Films with (010) faces that contain tellurium: band gap and surface energy

For 15 films with (010) faces that contain tellurium we compute the band gap and surface energy with PBEsol, using Quantum ESPRESSO, and collect the results in the table below.

\begin{tabular}{lrrrr}
\hline
crystal & crystal structure & film & band gap (eV) & surface energy (J/m²) \\
\hline
ZnCdHgTe3(010) & Imm2 & 4.5 Å & 1.544 & 0.214 \\
ZnCd3Te4(010) & Cm & 11.3 Å & 1.569 & 0.231 \\
Pb2TeSe(010) & Pmc2\_1 & 15.0 Å & 0.252 & 0.253 \\
ZnCd2Te3(010) & Imm2 & 20.2 Å & 1.105 & 0.282 \\
MnZnCdTe3(010) & Imm2 & 4.4 Å & 0.683 & 0.295 \\
Ge3Sn2Te3S2(010) & Cm & 8.3 Å & 0.708 & 0.300 \\
Bi4Te3S3(010) & Cm & 4.2 Å & 1.346 & 0.309 \\
MgZn2Te2Se(010) & Imm2 & 4.3 Å & 1.772 & 0.329 \\
Bi3SbTe5Se(010) & Cm & 8.6 Å & 0.640 & 0.418 \\
RbHfAgTe3(010) & P2\_1/m & 6.3 Å & 0.000 & 0.472 \\
Bi3SbTe4Se2(010) & Cm & 6.4 Å & 0.000 & 0.507 \\
PdPtTe4(010) & C2/m & 6.1 Å & 0.000 & 0.757 \\
Nb2Te3(010) & C2/m & 7.3 Å & 0.000 & 0.884 \\
Ni3Te2(010) & P2\_1/m & 5.6 Å & 0.000 & 0.959 \\
Pt2TeS(010) & P2\_1/m & 5.7 Å & 0.000 & 0.991 \\
\hline
\end{tabular}

For the surface energy, Pt2TeS(010) marks the upper end of the table at 0.991 J/m², and ZnCdHgTe3(010) marks the lower end at 0.214 J/m². A larger band gap tends to go with a lower surface energy in this table. MgZn2Te2Se(010) and Pb2TeSe(010) depart from the trend. With a band gap of 1.772 eV, MgZn2Te2Se(010) exceeds Pb2TeSe(010) (0.252 eV), yet the surface energy of MgZn2Te2Se(010), 0.329 J/m², is higher than that of Pb2TeSe(010), 0.253 J/m². If we separate the 5 crystals that contain zinc from the rest, their mean surface energy is 0.270 J/m², against 0.585 J/m² for the remainder.